The table below collects the defect formation energy, maximum gap near the Fermi level and maximum shift of a host atom for 7 point defects in crystals that contain sulfur, computed with r2SCAN in the unnamed code.

| crystal | crystal structure | defect | defect formation energy (eV) | max. gap near the Fermi level (eV) | max. shift of a host atom (Å) |
|---|---|---|---|---|---|
| MgZnSeS | P3m1 | Se vacancy (next to 4 Mg), cell of 47 atoms | 4.2 | 1.7 | 0.287 |
| ZnCd5S6 | P3m1 | S vacancy (site 3 of 6), cell of 47 atoms | 3.2 | 1.5 | 0.471 |
| MgIn4HgS8 | F-43m | S vacancy (next to 3 In and 1 Mg), cell of 27 atoms | 3.1 | 1.1 | 1.228 |
| NbReMoS6 | – | S vacancy (next to 2 Nb and 1 Re), sheet, cell of 26 atoms | 2.7 | 0.9 | 0.102 |
| SnPb6Se6S | R3m | Pb vacancy (site 4 of 6), cell of 41 atoms | 1.9 | 0.6 | 0.217 |
| ZnS | wurtzite | Li interstitial, cell of 37 atoms | 1.4 | 2.8 | 0.139 |
| Cd2SeS | P-4m2 | S-on-Se antisite, cell of 32 atoms | -0.1 | 1.2 | 0.085 |

As a rough rule in this table, a larger maximum shift of a host atom goes along with a higher defect formation energy, with some exceptions. Take the S vacancy in MgIn4HgS8 and the Se vacancy in MgZnSeS, though. The maximum shift of a host atom of the S vacancy in MgIn4HgS8 is larger, 1.228 Å to 0.287 Å, but its defect formation energy, at 3.1 eV, is lower than the 4.2 eV of the Se vacancy in MgZnSeS. Nothing in the table has a maximum shift of a host atom above that of the S vacancy in MgIn4HgS8, 1.228 Å, or below that of the S-on-Se antisite in Cd2SeS, 0.085 Å.

Energies of the defects are for atoms exchanged with the pure elements, and the defects are neutral.